### Films with (001) faces that contain oxygen: minimum direct gap, ionisation energy and electron affinity

Below are minimum direct gap, ionisation energy and electron affinity of 11 films with (001) faces that contain oxygen. All values come from HSE06@PBE calculations in GPAW. Before the calculations, each structure was relaxed with PBEsol.

| crystal | crystal structure | film | minimum direct gap (eV) | ionisation energy (eV) | electron affinity (eV) |
|---|---|---|---|---|---|
| Ba2ZrO4(001) | I4/mmm | 13.4 Å | 4.3 | 5.000 | 0.8 |
| LiInO2(001) | I4_1/amd | 9.3 Å | 3.2 | 6.213 | 3.9 |
| HfSO(001) | P2_13 | 5.6 Å | 3.9 | 6.377 | 2.6 |
| ZnO(001) | rock salt | 14.9 Å | 3.8 | 6.528 | 4.0 |
| TeO2(001) | P4_32_12 | 5.6 Å | 2.2 | 6.627 | 4.6 |
| SnO2(001) | rutile | 8.0 Å | 2.2 | 7.862 | 5.7 |
| CdSnO3(001) | C2/m | 14.1 Å | 2.3 | 8.188 | 5.9 |
| BeO(001) | P4_2/mnm | 12.1 Å | 7.1 | 8.350 | 1.2 |
| Na2SO4(001) | Fddd | 6.2 Å | 6.5 | 8.384 | 1.9 |
| SiO2(001) | P4_12_12 | 8.7 Å | 5.5 | 9.504 | 4.0 |
| GeO2(001) | Pbcn | 4.8 Å | 5.3 | 9.624 | 4.3 |

Where the minimum direct gap is larger, the electron affinity is mostly smaller. Against this tendency, GeO2(001) has a larger minimum direct gap than LiInO2(001) (5.3 eV against 3.2 eV) and still a larger electron affinity (4.3 eV against 3.9 eV). The tendency also fails for SiO2(001) and HfSO(001). With minimum direct gap values of 5.5 eV and 3.9 eV, SiO2(001) has the larger minimum direct gap, yet its electron affinity, 4.0 eV, is larger than that of HfSO(001), 2.6 eV.